# Volume per atom and density of crystals that contain strontium

The table lists the volume per atom and density of 7 crystals that contain strontium, calculated with SevenNet-l3i5 in SevenNet. We take the mean atomic mass from the chemical formula. No calculation is needed for it.

| crystal | structure | volume per atom (Å³) | mean atomic mass (u) | density (g/cm³) |
|---|---|---|---|---|
| SrPd2As2 | I4/mmm | 20.48 | 90 | 7.3 |
| BaSrDyTaO6 | F-43m | 15.25 | 66 | 7.2 |
| SrZrO3 | P4/mbm | 14.43 | 45 | 5.2 |
| Sr2ZrSnO6 | P4/mbm | 14.09 | 48 | 5.7 |
| Sr3LiRuO6 | R-3c | 13.95 | 42 | 5.1 |
| SrSnO3 | I4/mcm | 13.77 | 51 | 6.1 |
| Sr2CuWO6 | I4/m | 12.99 | 52 | 6.6 |

The mean atomic mass and the density put the crystals in one and the same order.